### Comparing point defects in crystals that contain silicon by maximum shift of a host atom and outward shift of the neighbours

None of the numbers below were measured. The maximum shift of a host atom and outward shift of the neighbours of these 12 point defects in crystals that contain silicon were calculated with GFN1-xTB in tblite 0.8.0.

```
crystal   crystal structure                                                                                       defect  max. shift of a host atom (Å)  mean outward shift of neighbours (Å)
Si3Ge2                 Imm2                                                   Si vacancy (site 1 of 6), cell of 29 atoms                            0.5                                -0.418
Si4Ge3C               P-43m                                                           C-on-Ge antisite, cell of 32 atoms                            0.4                                -0.381
Si2Sn                  Imm2                                         Si vacancy (next to 2 Si and 2 Sn), cell of 29 atoms                            0.7                                -0.301
Si3Ge5                P-42m  Ge vacancy (next to 1 Ge and 3 Si), −1% biaxial strain in the (001) plane, cell of 31 atoms                            0.5                                -0.293
Si7Sn                 P-43m                                                          Si-on-Sn antisite, cell of 32 atoms                            0.2                                -0.192
SiGe                     Pm                                                   Si vacancy (site 1 of 4), cell of 31 atoms                            0.2                                -0.120
Si2Ge                    Pm                                                   Ge vacancy (site 4 of 4), cell of 23 atoms                            0.2                                -0.096
Si5Ge6Sn                 Cm                                                   Si vacancy (site 2 of 5), cell of 35 atoms                            0.1                                -0.089
SiGe5                    R3                                                   Si vacancy (site 1 of 2), cell of 23 atoms                            0.1                                -0.080
CoSi2              fluorite                                                          Si-on-Co antisite, cell of 24 atoms                            0.1                                 0.129
SiSn7                 P-43m                                                          Sn-on-Si antisite, cell of 32 atoms                            0.2                                 0.185
Si4SnC5                 I-4                                                          Sn-on-Si antisite, cell of 30 atoms                            0.2                                 0.196
```

The Sn-on-Si antisite in Si4SnC5 has the largest outward shift of the neighbours in the table, at 0.196 Å, and the Si vacancy in Si3Ge2 the smallest, at -0.418 Å. Look down the table and a trend appears: crystals whose outward shift of the neighbours is larger usually have a maximum shift of a host atom that is smaller.

Not every crystal fits. The Sn-on-Si antisite in Si4SnC5 has an outward shift of the neighbours of 0.196 Å and the Si vacancy in Si5Ge6Sn one of -0.089 Å, so the outward shift of the neighbours of the Sn-on-Si antisite in Si4SnC5 is larger. Yet the maximum shift of a host atom of the Sn-on-Si antisite in Si4SnC5 is larger: 0.2 Å against 0.1 Å. The 7 crystals that contain germanium have a mean outward shift of the neighbours of -0.211 Å, compared with 0.003 Å for the rest.